Computed density of states near the Fermi level, density and mean nearest-neighbour distance for crystals that contain carbon

For 14 crystals that contain carbon I have computed the density of states near the Fermi level, density and mean nearest-neighbour distance with MS2, using VASP. The results are collected in the table below. Note that only the mean atomic mass is not calculated here: it is determined by the formula.

\begin{tabular}{lrrrr}
\hline
crystal & DOS within 0.2 eV of the Fermi level (states/eV per atom) & density (g/cm³) & mean nearest-neighbour distance (Å) & mean atomic mass (u) \\
\hline
Ge5Sn2C (P3m1) & 0.083 & 5.7 & 2.357 & 76.57 \\
Ta2AlC (P6\_3/mmc) & 0.334 & 11.8 & 2.335 & 100.22 \\
Hf4BC3 (Pm-3m) & 0.259 & 12.5 & 2.327 & 95.10 \\
TiNbAlC (R3m) & 0.286 & 5.3 & 2.316 & 44.94 \\
Ti2AlC (P6\_3/mmc) & 0.355 & 4.1 & 2.298 & 33.68 \\
TiNbGeC (R3m) & 0.557 & 6.8 & 2.293 & 56.35 \\
HfTaCN (P4/mmm) & 0.311 & 14.3 & 2.231 & 96.36 \\
Ta3MoC4 (Pm-3m) & 0.388 & 13.2 & 2.213 & 85.86 \\
TiTa3C4 (Cmmm) & 0.305 & 12.3 & 2.203 & 79.85 \\
HfMoCN (P4/mmm) & 0.606 & 11.3 & 2.182 & 75.11 \\
Ta2C (CdI2 type) & 0.227 & 15.2 & 2.180 & 124.64 \\
Cr2AlC (P6\_3/mmc) & 0.615 & 5.5 & 2.121 & 35.75 \\
Ti2MoCN2 (P3m1) & 0.426 & 6.5 & 2.106 & 38.62 \\
ZrSiC2 (Pmm2) & 0.403 & 4.8 & 1.847 & 35.83 \\
\hline
\end{tabular}

Looking down the table, I see that the crystals with a higher mean atomic mass mostly show a higher density too. Consider Ta2AlC and Ta3MoC4. The mean atomic mass is 100.22 u for Ta2AlC and 85.86 u for Ta3MoC4, so Ta2AlC has the higher mean atomic mass. Its density, however, is lower: 11.8 g/cm³, as against 13.2 g/cm³. Comparing Ta2AlC with Ta3MoC4, the heavier atoms of Ta2AlC are outweighed by the larger space they fill. With a volume per atom of 14.13 Å³ against 10.84 Å³, Ta2AlC ends up as the less dense crystal. These results do not tell us which of the crystals can be made in practice. Several of them exist only as calculated structures.